Here we collect the formation energy, volume per atom and density of states near the Fermi level of 15 crystals that contain vanadium. Every value was calculated with r2SCAN, using the unnamed code.

| crystal | structure | formation energy (eV/atom) | volume per atom (Å³) | DOS within 0.2 eV of the Fermi level (states/eV per atom) |
|---|---|---|---|---|
| ZrV3CN3 | Amm2 | −1.136 | 9.693 | 0.407 |
| ZrTiVN3 | Imm2 | −1.616 | 10.158 | 0.543 |
| HfNb2VN4 | P-6m2 | −1.357 | 10.374 | 0.235 |
| TaNbVN3 | P-6 | −1.246 | 10.653 | 0.228 |
| V2B | CdI2 type | −0.228 | 11.313 | 0.685 |
| Hf4VC5 | R-3m | −0.972 | 11.758 | 0.254 |
| Ta2VMoC2 | P3m1 | −0.535 | 12.737 | 0.411 |
| ZrTi2VN2 | Amm2 | −1.261 | 12.737 | 0.521 |
| V3Cu | Pm-3n | 0.031 | 12.821 | 1.161 |
| V7Ru | I4/mmm | −0.200 | 13.163 | 1.080 |
| VRe | CsCl type | −0.441 | 13.784 | 0.428 |
| Ti2VWSi4 | Pmm2 | −0.317 | 14.289 | 0.521 |
| VRuSi4 | P4/mmm | −0.261 | 14.560 | 0.455 |
| VAu | P4/nmm | −0.057 | 15.482 | 0.615 |
| NbVMo2 | F-43m | −0.080 | 15.531 | 0.731 |

The volume per atom and the formation energy mostly go up together in this table: a larger volume per atom usually comes with a higher formation energy. Not all crystals follow this pattern. The volume per atom is larger for VRuSi4 (14.560 Å³) than for V3Cu (12.821 Å³), whereas the formation energy of VRuSi4 (−0.261 eV/atom) is lower than that of V3Cu (0.031 eV/atom).

Comparing VRe with V2B gives a further exception. Although VRe has the larger volume per atom of the two (13.784 Å³ versus 11.313 Å³), its formation energy is lower: −0.441 eV/atom for VRe and −0.228 eV/atom for V2B. The volume per atom ranges from 9.693 Å³ for ZrV3CN3 up to 15.531 Å³ for NbVMo2. If we split the table, the 5 crystals that contain nitrogen come to a mean volume per atom of 10.723 Å³, against 13.544 Å³ for all others. These results do not show whether each crystal can be made. Some of them exist only on paper so far.